Crystals that contain indium: lattice thermal conductivity at 300 K and shear modulus

For 11 crystals that contain indium, the table gives lattice thermal conductivity at 300 K and shear modulus. Everything in it was computed with PBEsol in the unnamed code.

```
crystal	structure	lattice thermal conductivity at 300 K (W/(m K))	shear modulus (GPa)
InCuSe2	P3m1	5	19
Al2In2SbAs3	Amm2	13	29
Ga2In5As7	R3m	13	29
In3AsP2	P-4m2	26	30
InSb	zinc blende	14	21
In6Sb5P	Pmm2	7	22
Ga3In2Sb5	I-4m2	10	25
Ga2InAs3	Imm2	18	35
AlIn2SbAs2	Cm	11	27
In2BiAs	I-42d	4	19
Al2Ga2InN5	Imm2	74	94
```

Broadly, the crystals with a higher shear modulus are the ones with a higher lattice thermal conductivity at 300 K, though there are exceptions. A case that breaks the pattern is AlIn2SbAs2. Its shear modulus is higher than that of InSb (27 GPa vs. 21 GPa), and still its lattice thermal conductivity at 300 K is lower, 11 W/(m K) against 14 W/(m K) for InSb. These results don't settle whether all of the crystals can be made. Some are known only from calculations.